# Survey of formation energy and volume per atom across crystals of space group Pmm2

Calculations with PBE in VASP 6.6.1 provided the formation energy and volume per atom of 6 crystals of space group Pmm2, which are presented in the following table.

| crystal | formation energy (eV/atom) | volume per atom (Å³) |
|---|---|---|
| Mg2HfTiO6 | -2.8223 | 13.6 |
| Al3Ga3Sb5N | 0.0288 | 26.4 |
| TaVP2 | -0.8522 | 14.7 |
| Ti3WSi4 | -0.3870 | 14.9 |
| Mg3Cd3Cu2O8 | -1.4545 | 11.4 |
| Mg2ScTaO6 | -2.7024 | 14.1 |

The volume per atom ranges from 11.4 Å³ for Mg3Cd3Cu2O8 to 26.4 Å³ for Al3Ga3Sb5N. For most pairs of crystals in the table, the one with the higher formation energy also has the larger volume per atom. Mg3Cd3Cu2O8 and Mg2HfTiO6 go against this tendency. Mg3Cd3Cu2O8 has the higher formation energy of the two (-1.4545 eV/atom against -2.8223 eV/atom). Yet its volume per atom is smaller: 11.4 Å³ against 13.6 Å³. Crystals that contain oxygen, 3 in number, show a mean volume per atom of 13.0 Å³, while the others show 18.7 Å³.